# A computational survey of effective electron mass and volume per atom in crystals that contain tellurium

This table collects PBEsol results for the effective electron mass and volume per atom of 15 crystals that contain tellurium. I performed the calculations with GPAW. Note on the mass column: these values follow from the formulas and were not computed.

```
crystal             electron mass (mₑ)  volume per atom (Å³)  mean atomic mass (u)
MgZnTe2O8 (P2)                     0.3                 11.07                 39.41
WMoTeO9 (P-3m1)                    0.6                 13.51                 45.95
Mg4TeSe2S (P3m1)                   0.2                 26.80                 51.85
Mg6TeSe5 (P31m)                    0.2                 27.22                 55.69
Mg4Te2SeS (P3m1)                   0.2                 28.52                 57.93
Mg3Te2Se (P3m1)                    0.2                 30.79                 67.85
LiZnPTe2Se2 (C2)                   0.7                 27.02                 73.78
Zn3TeSe2 (I-4m2)                   0.1                 24.10                 80.28
KLiCdTe2 (I-4m2)                   0.2                 30.01                 82.73
MgZnTe2 (P6_3mc)                   0.1                 30.52                 86.22
Zn6Te5Se (P3m1)                    0.1                 26.87                 92.44
Cs4Hg2TeS3 (Pm)                    0.5                 38.71                115.66
BaSnTe2 (R-3m)                     0.2                 36.60                127.81
RbLuTe2 (R-3m)                     0.4                 34.77                128.91
PbTe (zinc blende)                 0.5                 46.50                167.40
```

PbTe shows the largest volume per atom in the table, 46.50 Å³, while MgZnTe2O8 shows the smallest, 11.07 Å³. As a rule, though not without exceptions, the crystals with a larger volume per atom are also those whose mean atomic mass is higher. Compare Mg3Te2Se and Zn6Te5Se. The volume per atom of Mg3Te2Se is larger (30.79 Å³ against 26.87 Å³), but its mean atomic mass is lower (67.85 u against 92.44 u), contrary to the tendency.

The calculations say nothing about whether each of these crystals can be produced, and some have so far only been described on paper.